The table lists the maximum gap near the Fermi level and maximum atomic spin moment of 9 point defects in crystals that contain nitrogen, calculated with revTPSS in VASP 6.6.1. A prior PBEsol relaxation fixes the structures used here.

```
crystal    crystal structure                                                     defect  max. gap near the Fermi level (eV)  max. spin moment of an atom (μB)
Si3N4                 P6_3/m                                                    12.5% C                                2.70                              0.35
GaAlN2                Pmc2_1                                 Hg-doped, cell of 32 atoms                                2.10                              0.19
AlN                 wurtzite           6.25% Pb, +1% biaxial strain in the (0001) plane                                2.08                              0.17
ScAl6GaN8               C2/m  N vacancy (next to 4 Al, 1 Ga and 1 Sc), cell of 47 atoms                                1.86                              0.32
Si2GeN4                   Pm                                 Sb-doped, cell of 28 atoms                                1.85                              0.19
ScAl5N6                   Cm                                 Si-doped, cell of 36 atoms                                1.77                              0.20
Mg4HfN4                P-43m                                  C-doped, cell of 36 atoms                                1.51                              0.31
HfSi5N8                  I-4                 N vacancy (next to 3 Si), cell of 27 atoms                                1.14                              0.19
V3Al3N8                   R3                                                    6.25% C                                0.53                              0.23
```

Si3N4 with 12.5% C tops the table in maximum atomic spin moment with 0.35 μB. AlN with 6.25% Pb sits at the bottom with 0.17 μB. In this set the maximum atomic spin moment does not follow the maximum gap near the Fermi level in any clear way. With a maximum gap near the Fermi level of 1.86 eV for the N vacancy in ScAl6GaN8 and 1.85 eV for Sb-doped Si2GeN4, the two match closely, yet their maximum atomic spin moments differ clearly: 0.32 μB against 0.19 μB.